# Table of maximum atomic spin moment and density of states near the Fermi level for crystals of space group P-62m

This table holds calculated maximum atomic spin moment and density of states near the Fermi level for 8 crystals of space group P-62m, obtained with r2SCAN in VASP.

```
crystal  max. spin moment of an atom (μB)  DOS within 0.2 eV of the Fermi level (states/eV per atom)
Y3TiO6                               0.67                                                      0.401
La3TiO6                              0.58                                                      0.396
Y3CrO6                               2.77                                                      0.541
MnRhAs                               3.96                                                      0.617
Y3MnO6                               3.65                                                      0.494
Sc3TiO6                              0.53                                                      0.434
MnFeSb                               3.70                                                      0.687
MnFeBi                               3.92                                                      0.633
```

Crystals with a larger maximum atomic spin moment mostly had a higher density of states near the Fermi level as well. One exception was MnRhAs: its maximum atomic spin moment was larger than that of MnFeSb (3.96 μB against 3.70 μB), yet its density of states near the Fermi level was lower (0.617 states/eV per atom against 0.687 states/eV per atom). In the series Sc3TiO6 0.434 states/eV per atom, Y3TiO6 0.401 states/eV per atom, La3TiO6 0.396 states/eV per atom, where one element moved down its group, the density of states near the Fermi level fell at each step. Of all entries, the density of states near the Fermi level was highest for MnFeSb (0.687 states/eV per atom) and lowest for La3TiO6 (0.396 states/eV per atom). The maximum atomic spin moment of Y3MnO6 (3.65 μB) was close to that of MnFeSb (3.70 μB), yet their density of states near the Fermi level differed clearly, 0.494 states/eV per atom against 0.687 states/eV per atom.